## Calculated density of states near the Fermi level, mean nearest-neighbour distance and surface energy for films with (001) faces

CP2K 2026.2 calculations at the LDA level provide the density of states near the Fermi level, mean nearest-neighbour distance and surface energy listed here for 15 films with (001) faces.

```
crystal          crystal structure    film  DOS within 0.2 eV of the Fermi level (states/eV per atom)  mean nearest-neighbour distance (Å)  surface energy (J/m²)
TiCu(001)                   P4/nmm   5.8 Å                                                        2.2                                 2.53                   3.07
Al2GaAs3(001)                 Immm  11.2 Å                                                        0.4                                 2.51                   0.92
Cu(001)                        fcc  14.3 Å                                                        0.3                                 2.49                   1.93
TiSiGe(001)                   C2/c   4.4 Å                                                        0.7                                 2.49                   1.90
GaAlP2(001)                   Pmmn  21.6 Å                                                        0.4                                 2.48                   0.77
VNi2(001)                     Immm  11.3 Å                                                        1.2                                 2.44                   3.41
CuSe2(001)                    Pa-3   6.0 Å                                                        0.8                                 2.41                   0.37
CdO(001)                 rock salt  11.8 Å                                                        0.2                                 2.33                   0.85
NiSi(001)                    P2_13   6.7 Å                                                        0.4                                 2.27                   1.21
Co3Ni2Si10(001)               C2/m   8.0 Å                                                        0.5                                 2.27                   2.22
ZrN(001)                 rock salt  13.8 Å                                                        0.3                                 2.21                   1.79
CuS2(001)                     Pa-3   5.7 Å                                                        0.8                                 2.14                   0.49
Ti2C(001)                    Fd-3m   6.4 Å                                                        0.8                                 2.05                   2.36
TiN(001)                 rock salt   6.4 Å                                                        0.4                                 2.03                   1.75
NiB(001)                      Cmcm   5.9 Å                                                        0.3                                 1.90                   3.08
```

For this set of crystals, surface energy and density of states near the Fermi level vary without any clear connection. Close in surface energy (3.07 J/m² and 3.08 J/m²), TiCu(001) and NiB(001) are clearly apart in density of states near the Fermi level (2.2 states/eV per atom and 0.3 states/eV per atom).